We calculated the transverse speed of sound and Poisson's ratio of 14 crystals of space group P4/mmm with AM05. The runs were done in SIESTA. The table shows the results. The mean atomic mass is not a calculated result. It follows from the formula.

| crystal | transverse speed of sound (km/s) | mean atomic mass (u) | Poisson's ratio |
|---|---|---|---|
| Pb2SeS | 1.97 | 131 | 0.259 |
| KGeI2Br | 1.74 | 89 | 0.269 |
| MgZr2As3Cl | 2.98 | 67 | 0.276 |
| ZrSF2 | 3.56 | 40 | 0.303 |
| Ba2ZrSnO6 | 3.80 | 58 | 0.231 |
| Ba2ZrHfO6 | 3.75 | 64 | 0.235 |
| K2ICl | 1.67 | 60 | 0.260 |
| HfSF2 | 3.13 | 62 | 0.295 |
| TaNbC2 | 4.34 | 74 | 0.240 |
| Ba2ScTaO6 | 3.82 | 60 | 0.231 |
| CsMg4As2P | 2.56 | 51 | 0.207 |
| TaMoC2 | 4.20 | 75 | 0.253 |
| RbMg4As2P | 2.26 | 45 | 0.260 |
| TiSF2 | 4.29 | 29 | 0.277 |

In this table, the Poisson's ratio does not follow the transverse speed of sound in any clear way.